We calculated the mean nearest-neighbour distances of 6 crystals of the Cu3Au type with revTPSS, running the calculations in VASP. The table gathers the results. One column needs no calculation at all: the mean atomic mass comes straight from the formula.

```
crystal  mean nearest-neighbour distance (Å)  mean atomic mass (u)
GaRu3                                 2.6838                  93.2
Ti3In                                 2.9066                  64.6
NaSn3                                 3.3121                  94.8
CaSn3                                 3.3164                  99.1
LaSn3                                 3.3445                 123.8
CaPb3                                 3.4583                 165.4
```

A crystal with a larger mean nearest-neighbour distance will, more often than not, also have a higher mean atomic mass. Ti3In and GaRu3 run against this tendency. Ti3In has the larger mean nearest-neighbour distance of the two (2.9066 Å and 2.6838 Å), while its mean atomic mass is lower (64.6 u and 93.2 u). The largest mean nearest-neighbour distance belongs to CaPb3 (3.4583 Å), the smallest to GaRu3 (2.6838 Å).